# Computed density, elastic constant C11 and elastic constant C12, crystals that contain erbium

Scope: 6 crystals that contain erbium. Quantities: density, elastic constant C11 and elastic constant C12. Method: SevenNet-l3i5, run in SevenNet.

```json
[
  {"crystal": "ErZnPb (half-Heusler)", "density (g/cm³)": 9.96, "C11 (GPa)": 106.38, "C12 (GPa)": 44.7},
  {"crystal": "ErYAg6 (R-3m)", "density (g/cm³)": 9.00, "C11 (GPa)": 94.80, "C12 (GPa)": 64.7},
  {"crystal": "ErH2 (fluorite)", "density (g/cm³)": 8.33, "C11 (GPa)": 129.77, "C12 (GPa)": 76.0},
  {"crystal": "ErS (rock salt)", "density (g/cm³)": 8.11, "C11 (GPa)": 202.29, "C12 (GPa)": 51.2},
  {"crystal": "ErTaO4 (I-4m2)", "density (g/cm³)": 7.71, "C11 (GPa)": 329.85, "C12 (GPa)": 91.7},
  {"crystal": "ErYCu2 (Heusler)", "density (g/cm³)": 7.71, "C11 (GPa)": 106.83, "C12 (GPa)": 53.8}
]
```

The elastic constant C11 of ErZnPb, 106.38 GPa, is close to that of ErYCu2, 106.83 GPa. Their densities differ clearly: 9.96 g/cm³ against 7.71 g/cm³. Sorting by elastic constant C11 shows a tendency: a higher elastic constant C11 is usually paired with a lower density. The tendency does not hold for ErS and ErYCu2. Although ErS has the higher elastic constant C11, 202.29 GPa against 106.83 GPa, its density of 8.11 g/cm³ is higher than the 7.71 g/cm³ of ErYCu2.